# Band gap, minimum optical phonon frequency and mean nearest-neighbour distance for a set of crystals that contain lithium

The table below lists the band gap, minimum optical phonon frequency and mean nearest-neighbour distance of 12 crystals that contain lithium, all calculated with PBE in VASP.

\begin{tabular}{lrrrr}
\hline
crystal & structure & band gap (eV) & min. optical phonon at Γ (cm⁻¹) & mean nearest-neighbour distance (Å) \\
\hline
Li3Cd & Fm-3m & 0.0 & 172.4 & 2.876 \\
Li2SnF6 & P-31m & 5.0 & 163.1 & 2.021 \\
Li2Be2CS & P4mm & 1.5 & 162.9 & 2.084 \\
LiInSn & half-Heusler & 0.0 & 143.4 & 2.944 \\
Li5CuSO2 & P4/mmm & 2.4 & 140.3 & 1.987 \\
Li6ZnO4 & P4\_2/nmc & 3.6 & 135.1 & 1.941 \\
Li2NbBiO6 & R-3 & 1.3 & 116.2 & 1.988 \\
K2LiSb & Cmcm & 0.8 & 57.2 & 3.146 \\
Li7AgO4 & P-43m & 2.4 & -73.1 & 2.051 \\
LiGaF4 & R-3m & 4.3 & -83.0 & 2.018 \\
LiHgSi12 & P6/mmm & 0.0 & -163.2 & 2.425 \\
LiPSe2 & P4/mmm & 0.0 & -354.8 & 2.598 \\
\hline
\end{tabular}

If you plot the mean nearest-neighbour distance against the band gap, most points follow a falling trend, so a larger band gap usually means a smaller mean nearest-neighbour distance. Contrary to this tendency, Li2SnF6 has a larger band gap than Li5CuSO2 (5.0 eV against 2.4 eV), while its mean nearest-neighbour distance is larger (2.021 Å against 1.987 Å). Compare also K2LiSb with LiHgSi12. Although K2LiSb has the larger band gap, 0.8 eV as opposed to 0.0 eV, the mean nearest-neighbour distance of K2LiSb is larger: 3.146 Å against 2.425 Å for LiHgSi12. The mean nearest-neighbour distance ranges from 1.941 Å for Li6ZnO4 up to 3.146 Å for K2LiSb. A negative number in this table of phonon frequencies does not describe a real vibration with a minus sign but an imaginary frequency, and its presence means the structure would not stay in this form.